Below are 16 crystals of space group P3m1. The columns give their formation energy, mean nearest-neighbour distance and density. These values come from PET-MAD-S 1.6 calculations in UPET 0.3.1. The mean atomic mass does not come from the calculations. The formula fixes it.

| crystal | formation energy (eV/atom) | mean nearest-neighbour distance (Å) | mean atomic mass (u) | density (g/cm³) |
|---|---|---|---|---|
| TiAgIrRu | 0.036 | 2.686 | 112.26 | 12.304 |
| Zr2GeSn | 0.015 | 2.827 | 93.45 | 6.477 |
| HfNbW4C6 | -0.157 | 2.185 | 89.90 | 13.776 |
| AlGa3Bi2As2 | -0.187 | 2.539 | 100.49 | 6.109 |
| Ga2InSbN2 | -0.310 | 2.119 | 67.34 | 6.495 |
| InB3N4 | -0.384 | 1.603 | 25.41 | 5.306 |
| AlIn2P3 | -0.469 | 2.456 | 58.26 | 4.045 |
| AlIn2N3 | -0.513 | 2.018 | 49.77 | 5.993 |
| BaAlGeH | -0.641 | 2.151 | 59.49 | 4.591 |
| Al2Ga3InN6 | -0.852 | 1.936 | 38.50 | 5.454 |
| La2Au2GeSn | -0.927 | 2.868 | 143.85 | 9.409 |
| Zn2BeSeS2 | -0.982 | 2.240 | 47.14 | 4.152 |
| MgZn6HgS8 | -0.986 | 2.358 | 54.60 | 4.375 |
| Zn2Be2SeS3 | -1.013 | 2.205 | 40.49 | 3.794 |
| Mg2PbSeS2 | -1.169 | 2.552 | 66.48 | 3.985 |
| Mg6TeSe2S3 | -1.482 | 2.509 | 43.96 | 2.859 |

The density ranges from 2.859 g/cm³ to 13.776 g/cm³. The low end is Mg6TeSe2S3. The high end is HfNbW4C6. The formation energy mostly grows with the density. A few crystals may break this pattern.

An exception: La2Au2GeSn has a density of 9.409 g/cm³, above the 5.306 g/cm³ of InB3N4. Its formation energy, -0.927 eV/atom, is lower than the -0.384 eV/atom of InB3N4. Compare also Al2Ga3InN6 with AlIn2P3. The density is higher for Al2Ga3InN6, at 5.454 g/cm³ against 4.045 g/cm³. The formation energy does not follow. For Al2Ga3InN6 it is -0.852 eV/atom, and for AlIn2P3 it is -0.469 eV/atom, so it is lower for Al2Ga3InN6. Calculations of this kind do not show whether all of these crystals can be made. Some exist only on paper.